## Surface energy and mean nearest-neighbour distance for films with (0001) faces

For 11 films with (0001) faces, the table shows surface energy and mean nearest-neighbour distance. These are results of LDA calculations run in CP2K 2026.2.

| crystal | crystal structure | film | surface energy (J/m²) | mean nearest-neighbour distance (Å) |
|---|---|---|---|---|
| Ge3N4(0001) | P6_3/m | 7.7 Å | 2.44 | 1.77 |
| AlCoO3(0001) | R-3 | 8.6 Å | 1.85 | 1.80 |
| Ga2O3(0001) | R-3c | 4.5 Å | 1.42 | 1.82 |
| Y2O3(0001) | R-3c | 10.0 Å | 1.78 | 2.14 |
| Al2S3(0001) | R-3c | 8.2 Å | 0.25 | 2.34 |
| La2O3(0001) | P-3m1 | 12.1 Å | 0.96 | 2.40 |
| Al(0001) | P6_3/mmc | 11.8 Å | 0.98 | 2.79 |
| Te(0001) | P3_121 | 9.9 Å | 0.55 | 2.82 |
| Ag(0001) | P6_3/mmc | 7.0 Å | 1.19 | 2.83 |
| Sb(0001) | R-3m | 7.4 Å | 0.32 | 2.90 |
| In(0001) | P6_3/mmc | 13.6 Å | 0.50 | 3.25 |

As a rule, though with exceptions, a crystal with a higher surface energy here has a smaller mean nearest-neighbour distance. Ag(0001) and Al2S3(0001) are an exception. The surface energy of Ag(0001), 1.19 J/m², exceeds that of Al2S3(0001), 0.25 J/m², yet the mean nearest-neighbour distance of Ag(0001) is larger: 2.83 Å against 2.34 Å. The lowest surface energy is that of Al2S3(0001), 0.25 J/m². The highest is that of Ge3N4(0001), 2.44 J/m². Taking the 4 crystals that contain oxygen, the surface energy averages 1.50 J/m², against 0.89 J/m² for the remainder.